## On the density and mean nearest-neighbour distance of crystals of space group Pmmm

Calculations with r2SCAN+rVV10 in the unnamed code provide the density and mean nearest-neighbour distance of 11 crystals of space group Pmmm, which are set out in the table below. The mean atomic mass requires no calculation, since it is fixed by the chemical formula alone.

```
crystal      mean atomic mass (u)  density (g/cm³)  mean nearest-neighbour distance (Å)
MnFe3Ni2Pt2                 91.25             11.8                                2.560
CuAgAuSn                   121.77             11.9                                2.871
Ge3SnO8                     38.72              6.5                                1.897
Hf3TiN4                     79.92             12.0                                2.212
MnFe3Co2Pt2                 91.31             11.7                                2.555
NiCu2Pd3Sn2                 92.81             10.5                                2.687
Cd4Se3S                     89.83              6.8                                2.774
Zr2Pb2N3F3                  69.59              7.8                                2.259
ZrHfSn2O8                   52.93              7.1                                2.069
Co2NiRuSi8                  41.86              5.3                                2.312
Ti3TaMn4                    68.04              8.6                                2.559
```

The mean nearest-neighbour distance and the mean atomic mass broadly move together in this set, so that crystals with a larger mean nearest-neighbour distance mostly show a higher mean atomic mass as well. The comparison between Cd4Se3S and MnFe3Co2Pt2 does not fit this picture. The mean nearest-neighbour distance of Cd4Se3S is 2.774 Å, larger than the 2.555 Å of MnFe3Co2Pt2, but the mean atomic mass of Cd4Se3S is lower, at 89.83 u compared with 91.31 u. Of all the crystals listed, CuAgAuSn shows the largest mean nearest-neighbour distance (2.871 Å), while the smallest mean nearest-neighbour distance belongs to Ge3SnO8 (1.897 Å). It should be kept in mind that such calculations do not establish whether every one of these crystals can be synthesised, and some are known only as hypothetical structures.